## Mean nearest-neighbour distance, Debye temperature and longitudinal speed of sound for crystals that contain cerium

The table lists mean nearest-neighbour distance, Debye temperature and longitudinal speed of sound for 11 crystals that contain cerium, calculated with PBEsol in the unnamed plane-wave code.

```
crystal            mean nearest-neighbour distance (Å)  elastic Debye temperature (K)  longitudinal speed of sound (km/s)
CeNiAs (P6_3/mmc)                                 2.57                          322.4                                4.79
Ce2ZrS6 (P-3m1)                                   2.70                          272.9                                5.04
Ce2GdO3 (P-3m1)                                   2.42                          425.5                                5.54
Ce2YO3 (P-3m1)                                    2.39                          463.1                                5.98
Ce3SnO8 (C2/m)                                    2.26                          416.7                                6.09
Ce3TiO8 (C2/m)                                    2.18                          378.9                                6.19
Ce3HfO8 (C2/m)                                    2.25                          467.2                                6.31
Ce3ZrO8 (C2/m)                                    2.25                          495.9                                6.70
Ce3ZrO8 (P4/mmm)                                  2.29                          494.6                                6.71
Ce3ZrO8 (Pm-3m)                                   2.26                          495.8                                6.71
CeZr3O8 (Pm-3m)                                   2.22                          577.3                                7.50
```

Of the crystals listed, Ce2ZrS6 has the largest mean nearest-neighbour distance and Ce3TiO8 the smallest. In most cases, the larger the mean nearest-neighbour distance, the lower the longitudinal speed of sound. Compare Ce3ZrO8 (P4/mmm) and Ce3TiO8: mean nearest-neighbour distance 2.29 Å against 2.18 Å, longitudinal speed of sound 6.71 km/s against 6.19 km/s. Here the larger mean nearest-neighbour distance comes with a longitudinal speed of sound that is higher.